Calculated band gap, static permittivity and electronic permittivity for crystals of space group Pm-3m

This table reports the band gap, static permittivity and electronic permittivity of 9 crystals of space group Pm-3m, calculated with PBE using Quantum ESPRESSO 7.5. The column of mean atomic masses is derived from the formulas rather than computed.

```
crystal  band gap (eV)  static relative permittivity  mean atomic mass (u)  electronic relative permittivity
Na3IO             2.01                          7.87                    42                               3.7
Sr4SeS3           2.44                         12.32                    66                               4.8
Li8SeO3           2.73                         14.63                    15                               3.5
Cd3PbF8           2.73                         12.70                    58                               3.1
K3TlCl4           3.45                         10.20                    58                               2.8
CdPb3F8           4.12                         22.85                    74                               3.2
Mg3CdF8           4.55                         12.94                    28                               2.3
Ba3CaF8           5.98                         10.62                    50                               2.3
NaLi3F4           7.64                         57.10                    15                               2.0
```

Crystals with a higher electronic permittivity tend to have a smaller band gap. An exception is Sr4SeS3: its electronic permittivity (4.8) is higher than that of Na3IO (3.7), yet its band gap, 2.44 eV, is larger than that of Na3IO (2.01 eV).